The table lists minimum optical phonon frequency, shear modulus, mean nearest-neighbour distance and elastic constant C33 for 17 crystals of space group R3m, calculated with SevenNet-0 in SevenNet 0.13.0.

\begin{tabular}{lrrrr}
\hline
crystal & min. optical phonon at Γ (cm⁻¹) & shear modulus (GPa) & mean nearest-neighbour distance (Å) & C33 (GPa) \\
\hline
ZrMoCN & 101 & 48.3 & 2.203 & 298.51 \\
Li3ZnSn & 95 & 8.9 & 2.745 & 59.15 \\
MgMnS2 & 81 & 19.1 & 2.436 & 92.46 \\
Si7GeC8 & 80 & 117.0 & 1.899 & 416.46 \\
MgZrNi2Sb2 & 80 & 31.8 & 2.634 & 135.59 \\
Ti4CrFe2Ir & 77 & 35.5 & 2.551 & 222.77 \\
Sc4InN5 & 62 & 47.1 & 2.119 & 227.29 \\
ZnGeAsP & 61 & 12.7 & 2.410 & 115.90 \\
Si4Ge2SnC3 & 50 & 42.7 & 2.082 & 210.56 \\
Zn2Al2CdO6 & 48 & 38.5 & 1.965 & 283.46 \\
Cu3AgPt & 44 & 39.2 & 2.592 & 193.35 \\
Al4Sb3As & 43 & 19.9 & 2.604 & 88.71 \\
ZnHgTeS & 42 & 8.7 & 2.571 & 77.16 \\
Al7As6P & 41 & 35.6 & 2.455 & 128.32 \\
MgZn3Se4 & 41 & 20.9 & 2.496 & 99.01 \\
MgZnCd3Te5 & 21 & 11.1 & 2.795 & 57.16 \\
BaPbSeS & 17 & 14.5 & 3.131 & 57.32 \\
\hline
\end{tabular}

On the whole, shear modulus and elastic constant C33 rise together in this table: where the shear modulus is higher, the elastic constant C33 is mostly higher too. A departure from this pattern is seen for Al4Sb3As and ZnGeAsP. Their shear moduli are 19.9 GPa and 12.7 GPa, so Al4Sb3As has the higher shear modulus, but the elastic constants C33 are 88.71 GPa and 115.90 GPa, so the elastic constant C33 of Al4Sb3As is lower. The calculations describe the crystals as given, but they cannot show whether each one can be made, and some have so far existed only on paper.